For this report I calculated the Fermi velocity, Drude plasma energy and product of resistivity and mean free path of 7 crystals of the CsCl type with revPBE, using FLEUR, and the results are collected in the table. All structures were taken from an earlier relaxation with PBEsol.

| crystal | mean Fermi velocity (×10⁵ m/s) | Drude plasma energy (eV) | resistivity × mean free path (×10⁻¹⁶ Ω m²) |
|---|---|---|---|
| AlNi | 7.0 | 7.18 | 7.281 |
| CuPd | 3.9 | 5.96 | 8.784 |
| ScAg | 4.5 | 5.01 | 10.267 |
| MgPd | 7.9 | 7.60 | 8.120 |
| LaAg | 4.6 | 5.19 | 10.219 |
| TiMo | 4.2 | 8.64 | 3.646 |
| AlRh | 5.3 | 4.93 | 16.940 |

The Fermi velocity ranges from 3.9 ×10⁵ m/s for CuPd to 7.9 ×10⁵ m/s for MgPd. I also checked whether the Drude plasma energy depends on the Fermi velocity, but the values in the table show no clear link.